### Ionisation energy, band gap and electron affinity calculated for single layers

We calculated the ionisation energy, band gap and electron affinity of 6 single layers with r2SCAN+rVV10 in the unnamed code. The table gives the values. Structural relaxation had been carried out earlier with r2SCAN+D3(BJ), and the relaxed structures were used as given.

| crystal | ionisation energy (eV) | band gap (eV) | electron affinity (eV) |
|---|---|---|---|
| As2Se3 | 5.7 | 2.1 | 3.64 |
| WMoTe4 | 5.0 | 1.2 | 3.82 |
| Au2SO4 | 6.0 | 2.1 | 3.89 |
| Bi4Sb2Te9 | 5.3 | 1.0 | 4.33 |
| VMoO5 | 6.3 | 0.8 | 5.50 |
| Hf3SnSe2S6 | 6.6 | 0.3 | 6.26 |

The largest electron affinity in the table was found for Hf3SnSe2S6 (6.26 eV), the smallest electron affinity for As2Se3 (3.64 eV). Crystals with a larger electron affinity mostly had a smaller band gap. Au2SO4 did not follow this tendency. Its electron affinity was larger than that of WMoTe4 (3.89 eV against 3.82 eV), yet its band gap was larger, at 2.1 eV against 1.2 eV. WMoTe4 and Au2SO4 had nearly the same electron affinity (3.82 eV and 3.89 eV) but a clearly different band gap: 1.2 eV against 2.1 eV.